Poisson's ratio, Fermi velocity, lattice parameter c and transverse speed of sound for a set of crystals of the WC type

The table below lists the Poisson's ratio, Fermi velocity, lattice parameter c and transverse speed of sound of 6 crystals of the WC type, all calculated with r2SCAN in the unnamed plane-wave code.

```
crystal  Poisson's ratio  mean Fermi velocity (×10⁵ m/s)  c (Å)  transverse speed of sound (km/s)
AuRu                0.39                            3.33   4.64                               1.9
CuIr                0.34                            3.09   4.29                               2.4
AlAg                0.33                           10.76   4.42                               2.4
MoN                 0.29                            6.47   2.84                               4.4
WP                  0.24                            7.04   3.19                               3.6
MoC                 0.22                            5.85   2.82                               5.4
```

Of the crystals in the table, AuRu has the highest Poisson's ratio, at 0.39, and MoC has the lowest, at 0.22. As a rule, crystals with a higher Poisson's ratio have a lower transverse speed of sound, though there are exceptions. Compare MoN with WP. Although MoN has the higher Poisson's ratio of the two (0.29 and 0.24), its transverse speed of sound of 4.4 km/s is higher than the 3.6 km/s of WP.